**Calculated formation energy, minimum optical phonon frequency and Poisson's ratio for crystals of four elements**

For 10 crystals of four elements the table gives formation energy, minimum optical phonon frequency and Poisson's ratio. The numbers were calculated with PET-OMAD-S, run in UPET 0.3.1.

```json
[
  {"crystal": "YScAl2N4", "structure": "R-3m", "formation energy (eV/atom)": -1.51, "min. optical phonon at Γ (cm⁻¹)": 107, "Poisson's ratio": 0.2451},
  {"crystal": "HfTaNbC3", "structure": "Imm2", "formation energy (eV/atom)": -0.81, "min. optical phonon at Γ (cm⁻¹)": 130, "Poisson's ratio": 0.2586},
  {"crystal": "AlGa7As5P3", "structure": "Cm", "formation energy (eV/atom)": -0.35, "min. optical phonon at Γ (cm⁻¹)": 47, "Poisson's ratio": 0.2630},
  {"crystal": "Al4TeSeC2", "structure": "R3m", "formation energy (eV/atom)": -0.10, "min. optical phonon at Γ (cm⁻¹)": 24, "Poisson's ratio": 0.2836},
  {"crystal": "MgPb4Te2Se3", "structure": "R3m", "formation energy (eV/atom)": -0.58, "min. optical phonon at Γ (cm⁻¹)": 32, "Poisson's ratio": 0.2902},
  {"crystal": "Zn5Te2SeS2", "structure": "I-4m2", "formation energy (eV/atom)": -0.59, "min. optical phonon at Γ (cm⁻¹)": 46, "Poisson's ratio": 0.3008},
  {"crystal": "Nb2Ru3MoSi3", "structure": "Amm2", "formation energy (eV/atom)": -0.63, "min. optical phonon at Γ (cm⁻¹)": 99, "Poisson's ratio": 0.3020},
  {"crystal": "Sc3GaIn4N8", "structure": "P3m1", "formation energy (eV/atom)": -0.72, "min. optical phonon at Γ (cm⁻¹)": 40, "Poisson's ratio": 0.3400},
  {"crystal": "Zn2Ge2N3Cl3", "structure": "R3", "formation energy (eV/atom)": -0.34, "min. optical phonon at Γ (cm⁻¹)": 71, "Poisson's ratio": 0.3503},
  {"crystal": "Hg5Te2Se2S", "structure": "R3m", "formation energy (eV/atom)": -0.15, "min. optical phonon at Γ (cm⁻¹)": 14, "Poisson's ratio": 0.3752}
]
```

Looking at formation energy, the range runs from −1.51 eV/atom for YScAl2N4 up to −0.10 eV/atom for Al4TeSeC2. Crystals with a higher formation energy tend to have a lower minimum optical phonon frequency, though not in every case.

Take Zn2Ge2N3Cl3 and Sc3GaIn4N8: the formation energy is higher for Zn2Ge2N3Cl3 (−0.34 eV/atom against −0.72 eV/atom), but the minimum optical phonon frequency is higher (71 cm⁻¹ against 40 cm⁻¹). The mean formation energy is −0.86 eV/atom for the 3 crystals that contain nitrogen and −0.46 eV/atom for all the others.